The Debye temperature and elastic constant C11 of crystals that contain arsenic

The table below holds the Debye temperature and elastic constant C11 of 14 crystals that contain arsenic. All values were calculated with r2SCAN in the unnamed code.

```
crystal        structure  elastic Debye temperature (K)  C11 (GPa)
GaInAs2             P3m1                            284        109
RbGe2AsBr2         P-6m2                            198         45
Al3SbAs2            P3m1                            361        126
InAs         zinc blende                            247         82
LiZnAs      half-Heusler                            400        115
Al2SbAs             P3m1                            338        116
In2SbAs            P-4m2                            219         86
ZnGeAs2            I-42d                            336        110
RbSr2AsBr2         P-6m2                            192         45
Ga5InAs6            P3m1                            325        130
IrAs3               Im-3                            405        285
AlAs            wurtzite                            401        140
Al2InSbAs2          P3m1                            300        108
In2AsP             P-4m2                            274        112
```

Where the elastic constant C11 is higher, the Debye temperature is mostly higher too. An exception is Ga5InAs6: its elastic constant C11 is higher than that of LiZnAs (130 GPa against 115 GPa), yet its Debye temperature is lower (325 K against 400 K).